# Crystals that contain tin: volume per atom and density

This table covers 16 crystals that contain tin. Its columns give the volume per atom and density. The numbers come from rev-vdW-DF2 calculations run in VASP. The mean atomic mass is not a calculated result. It follows directly from the chemical formula.

| crystal | mean atomic mass (u) | volume per atom (Å³) | density (g/cm³) |
|---|---|---|---|
| MgNiSn2H6 (Amm2) | 32.65 | 12.3 | 4.40 |
| MgSnO3 (R-3) | 38.20 | 11.5 | 5.53 |
| ZnSn2F6 (Immm) | 46.31 | 15.0 | 5.12 |
| Cu2GeSnO4 (P4mm) | 47.80 | 14.1 | 5.64 |
| Ti5Ge3Sn3C5 (P3m1) | 54.59 | 17.4 | 5.22 |
| MgSn3O4 (P4/mmm) | 55.55 | 16.6 | 5.55 |
| Nb2Sn2SeS7 (P3m1) | 60.55 | 21.1 | 4.76 |
| NbSn4Se2S8 (P3m1) | 65.48 | 22.8 | 4.76 |
| Ge2Sn5C5 (P3m1) | 66.57 | 16.8 | 6.57 |
| SiGe2Sn (P-4m2) | 73.01 | 25.6 | 4.74 |
| SiSn (Pmma) | 73.40 | 27.3 | 4.47 |
| SnPbSO2 (P4/mmm) | 77.99 | 17.2 | 7.52 |
| Sn4Te2Se3S3 (Pm) | 88.59 | 26.4 | 5.57 |
| GeSnSb4Te5S3 (Pm) | 100.90 | 29.0 | 5.77 |
| HgSnTeS (Amm2) | 119.74 | 26.6 | 7.48 |
| SnPbI4 (P2/m) | 138.92 | 41.6 | 5.55 |

The mean atomic mass and the volume per atom tend to move together. Where the mean atomic mass is higher, the volume per atom is usually larger too. A few crystals may not follow this. Not every crystal follows this trend. Compare SnPbSO2 with NbSn4Se2S8. SnPbSO2 has the higher mean atomic mass of the two, 77.99 u against 65.48 u. Yet its volume per atom is smaller, 17.2 Å³ against 22.8 Å³. Let us start with the volume per atom. SnPbI4 has the largest volume per atom in the table, at 41.6 Å³. MgSnO3 has the smallest, at 11.5 Å³.

Not every crystal here has been made. Some exist only on paper, and calculations of this kind cannot tell us which ones can be.